The values in the table are computed ones: the volume per atom and formation energy of 9 crystals that contain aluminium, from LDA runs in GPAW. LDA usually gives volumes slightly smaller than measured, and so densities that are slightly too high.

| crystal | structure | volume per atom (Å³) | formation energy (eV/atom) |
|---|---|---|---|
| V3Al3N8 | P-6 | 12.1 | -1.120 |
| ZnAl2Se2S2 | Cmm2 | 21.0 | -0.952 |
| Al5CuSe8 | F-43m | 20.2 | -0.799 |
| AlAgHg2Se4 | I-42m | 25.6 | -0.390 |
| Ga3AlAs4 | Cm | 22.3 | -0.341 |
| AlRu | R-3m | 13.5 | -0.332 |
| Al7Pt | Fm-3m | 15.1 | -0.245 |
| AlWMoC | P3m1 | 12.7 | -0.096 |
| ZnAl | CsCl type | 15.0 | 0.129 |

We looked for a trend between the formation energy and the volume per atom here and found none worth stating. The 3 crystals that contain selenium have a mean volume per atom of 22.3 Å³, the others one of 15.1 Å³.